We report calculated shear modulus, transverse speed of sound, density and volume per atom for 8 crystals that contain oxygen. Calculations used SevenNet-l3i5+D3(BJ) in SevenNet.

| crystal | structure | shear modulus (GPa) | transverse speed of sound (km/s) | density (g/cm³) | volume per atom (Å³) |
|---|---|---|---|---|---|
| SiCO4 | C222_1 | 58.5 | 4.589 | 2.78 | 10.37 |
| Sc2AsPO8 | I-4m2 | 72.8 | 4.266 | 4.00 | 11.20 |
| Ca2HfSnO6 | P2_1/c | 84.8 | 3.694 | 6.21 | 12.65 |
| HfO2 | fluorite | 112.0 | 3.213 | 10.85 | 10.74 |
| Ga3SbO6 | R3 | 60.6 | 3.071 | 6.43 | 11.03 |
| Sr3TaGa3Si2O14 | P321 | 45.5 | 3.000 | 5.05 | 13.34 |
| ZnCdC2O6 | R32 | 38.2 | 2.866 | 4.65 | 10.64 |
| Sr2SiCO6 | R32 | 21.5 | 2.530 | 3.36 | 15.38 |

- Among the listed crystals, transverse speed of sound is highest for SiCO4 (4.589 km/s) and lowest for Sr2SiCO6 (2.530 km/s).
- Crystals with a higher shear modulus tend to have a higher transverse speed of sound.
- For HfO2 and SiCO4 the trend does not hold: HfO2 has the higher shear modulus (112.0 GPa, 58.5 GPa for SiCO4), and its transverse speed of sound of 3.213 km/s is lower than the 4.589 km/s of SiCO4.